# Screening of crystals of space group Imma by lattice parameter b and mean nearest-neighbour distance

Here are 7 crystals of space group Imma with their lattice parameter b and mean nearest-neighbour distance. Every value was computed with LDA, and the runs were done in Quantum ESPRESSO.

```
crystal   b (Å)  mean nearest-neighbour distance (Å)
MgZnCu     4.96                                2.588
LaYI2O2    5.63                                2.605
LiNbCrO4   5.93                                1.939
LiNbMnO4   6.03                                1.950
CdPtPb     6.21                                2.776
K2Mg2SbP   6.48                                2.915
WMoO6      7.46                                1.811
```

There is no clear link between the mean nearest-neighbour distance and the lattice parameter b in these results. Among these crystals, K2Mg2SbP has the largest mean nearest-neighbour distance, at 2.915 Å, while WMoO6 has the smallest mean nearest-neighbour distance, at 1.811 Å.